**Crystals that contain carbon and their minimum direct gaps**

I calculated the minimum direct gaps of 12 crystals that contain carbon with MS2, running GPAW, and set out the values in the table below. The crystal structures used here had previously been relaxed with r2SCAN. Unlike the other columns, the mean atomic mass requires no calculation of the kind described here, since it is fixed by the formula.

<table>
<tr><th>crystal</th><th>structure</th><th>minimum direct gap (eV)</th><th>mean atomic mass (u)</th></tr>
<tr><td>Rb2PtC2</td><td>P-3m1</td><td>1.136</td><td>78.01</td></tr>
<tr><td>Ba2Li2CS</td><td>P-6m2</td><td>0.756</td><td>55.44</td></tr>
<tr><td>AgCSN</td><td>R3m</td><td>2.788</td><td>41.49</td></tr>
<tr><td>ZrSiC2</td><td>P6_3mc</td><td>1.042</td><td>35.83</td></tr>
<tr><td>Si5SnC6</td><td>P3m1</td><td>2.771</td><td>27.60</td></tr>
<tr><td>TiSiC2</td><td>P-4m2</td><td>0.848</td><td>24.99</td></tr>
<tr><td>TiSiC2</td><td>Pmc2_1</td><td>0.824</td><td>24.99</td></tr>
<tr><td>ScAl3C3</td><td>P6_3/mmc</td><td>1.718</td><td>23.13</td></tr>
<tr><td>SiCO4</td><td>P321</td><td>6.583</td><td>17.35</td></tr>
<tr><td>LiCSN</td><td>R3m</td><td>5.219</td><td>16.25</td></tr>
<tr><td>NaCNO</td><td>R3m</td><td>4.999</td><td>16.25</td></tr>
<tr><td>CO2</td><td>P6_222</td><td>7.209</td><td>14.67</td></tr>
</table>

Of the crystals in the table, CO2 has the largest minimum direct gap, 7.209 eV, and Ba2Li2CS the smallest, 0.756 eV. On the whole, crystals with a larger minimum direct gap have a lower mean atomic mass, although there are exceptions. A counterexample: AgCSN (minimum direct gap 2.788 eV, mean atomic mass 41.49 u) and TiSiC2 (P-4m2) (minimum direct gap 0.848 eV, mean atomic mass 24.99 u). The minimum direct gap of AgCSN is larger, yet its mean atomic mass is higher.